We calculated the volume per atom, density of states near the Fermi level and Fermi velocity of 14 crystals of space group R-3m. The method was PBE. The program was VASP 6.6.1. The results are collected in the table below.

```
crystal,volume per atom (Å³),DOS within 0.2 eV of the Fermi level (states/eV per atom),mean Fermi velocity (×10⁵ m/s)
PdRu,14.45,1.44,3.793
Co2PtRh,13.25,1.25,3.273
CrPd3,14.46,1.22,3.147
RhMo,14.86,0.94,5.832
FePd,13.92,0.92,3.695
ZrCuN2,11.17,0.79,2.780
ZnNiSe2,17.40,0.63,4.942
BaZrS2,23.62,0.52,3.896
HgSbS2,23.85,0.51,6.155
NaIn,28.10,0.46,8.880
Ga2SbP,20.70,0.44,9.122
InHg,27.34,0.44,11.888
MgSiP2,16.75,0.38,5.613
Cd2BiCl,29.24,0.33,6.872
```

Let us start with the volume per atom. Cd2BiCl has the largest volume per atom in the table, at 29.24 Å³. ZrCuN2 has the smallest, at 11.17 Å³. A pattern appears when we sort by volume per atom. As the volume per atom becomes larger, the Fermi velocity mostly becomes higher. Some crystals may break the pattern.

Not every crystal follows this trend. Compare BaZrS2 with RhMo. BaZrS2 has the larger volume per atom of the two, 23.62 Å³ against 14.86 Å³. Yet its Fermi velocity is lower, 3.896 ×10⁵ m/s against 5.832 ×10⁵ m/s. Now split the table into two groups. 3 crystals contain palladium. Their mean volume per atom is 14.28 Å³. The remaining crystals have a mean volume per atom of 20.57 Å³.